The table lists the minimum direct gaps of 11 crystals of space group R-3m that contain nitrogen, calculated with HSE06 in VASP. The calculations were performed on structures relaxed beforehand with r2SCAN. No calculation is needed for the mean atomic mass, which follows from the composition given by the formula.

| crystal | minimum direct gap (eV) | mean atomic mass (u) |
|---|---|---|
| YSc2InN4 | 2.670 | 44 |
| ZrPbN2 | 1.762 | 82 |
| GaInN2 | 1.839 | 53 |
| YSc2AlN4 | 2.376 | 33 |
| SrZrN2 | 1.739 | 52 |
| NaTaN2 | 2.860 | 58 |
| GaIn3N4 | 1.400 | 59 |
| YSc2In2N5 | 2.260 | 48 |
| Sc2AlIn2N5 | 3.019 | 42 |
| Sc2GaIn2N5 | 2.855 | 46 |
| ScAlN2 | 3.906 | 25 |

Mean atomic mass and minimum direct gap are negatively correlated in this set: crystals whose mean atomic mass is higher mostly have a smaller minimum direct gap. The trend does not hold for NaTaN2 and YSc2AlN4. Although the mean atomic mass of NaTaN2, 58 u, is higher than that of YSc2AlN4, 33 u, the minimum direct gap of NaTaN2 (2.860 eV) is larger than that of YSc2AlN4 (2.376 eV). No crystal in the table exceeds the minimum direct gap of ScAlN2 (3.906 eV), and none falls below that of GaIn3N4 (1.400 eV).